### Table of density and mean nearest-neighbour distance for crystals of space group P4/mbm

Below you'll find 6 crystals of space group P4/mbm with their density and mean nearest-neighbour distance. These are calculated values. The method was SevenNet-0, run in SevenNet 0.13.0. Mean atomic mass needs no calculation here. The formula alone gives it.

\begin{tabular}{lrrr}
\hline
crystal & density (g/cm³) & mean atomic mass (u) & mean nearest-neighbour distance (Å) \\
\hline
La3Si2 & 5.6 & 95 & 2.90 \\
Y2MgGe2 & 5.1 & 69 & 2.78 \\
Sc2InNi2 & 6.2 & 64 & 2.66 \\
Mn2Ga5 & 7.3 & 65 & 2.63 \\
SrHfO3 & 7.5 & 63 & 2.20 \\
Sr2HfRuO6 & 6.9 & 55 & 2.15 \\
\hline
\end{tabular}

La3Si2 has the largest mean nearest-neighbour distance in the table, at 2.90 Å. Sr2HfRuO6 has the smallest, at 2.15 Å. Crystals with a larger mean nearest-neighbour distance mostly have a higher mean atomic mass as well. It is a tendency, not a strict rule. Compare Sc2InNi2 with Mn2Ga5. Sc2InNi2 has the larger mean nearest-neighbour distance of the two, 2.66 Å against 2.63 Å. Its mean atomic mass is still lower, 64 u against 65 u.